Overview of density of states near the Fermi level, maximum atomic spin moment and work function in films that contain vanadium

The table below lists the density of states near the Fermi level, maximum atomic spin moment and work function of 11 films that contain vanadium, all calculated with PBE in SIESTA. For the structures, we used geometries relaxed with PBEsol.

| crystal | crystal structure | film | DOS within 0.2 eV of the Fermi level (states/eV per atom) | max. spin moment of an atom (μB) | work function (eV) |
|---|---|---|---|---|---|
| TiVO4(010) | Pc | 13.7 Å | 0.29 | 1.282 | 5.3 |
| Sc2V(11-20) | P-6m2 | 11.7 Å | 1.05 | 2.856 | 3.0 |
| VO2(100) | rutile | 9.1 Å | 0.38 | 1.337 | 5.6 |
| TaVO4(100) | Cmmm | 13.1 Å | 0.41 | 1.861 | 4.2 |
| NbVO4(010) | P2_1/c | 9.4 Å | 0.40 | 1.808 | 5.2 |
| VAlO3(0001) | R-3 | 9.1 Å | 0.73 | 2.004 | 3.1 |
| V2FeRu(110) | P4/mmm | 8.3 Å | 1.07 | 1.383 | 4.3 |
| VNiP(110) | half-Heusler | 3.8 Å | 1.16 | 1.983 | 3.9 |
| Ta3V2N5(11-20) | – | 7 Å, V at the surface | 0.33 | 1.466 | 3.7 |
| VMnNiPd(110) | – | 8 Å, V at the surface | 1.11 | 3.585 | 4.2 |
| V2O3(0001) | R-3c | 4.7 Å | 0.62 | 2.164 | 2.7 |

The maximum atomic spin moment is largest for VMnNiPd(110) and smallest for TiVO4(010), at 3.585 μB and 1.282 μB respectively. There is a general tendency here: where the work function is larger, the maximum atomic spin moment is usually smaller. This does not hold for VMnNiPd(110) and VAlO3(0001). The work function of VMnNiPd(110) is larger (4.2 eV against 3.1 eV), but its maximum atomic spin moment of 3.585 μB is larger than the 2.004 μB of VAlO3(0001).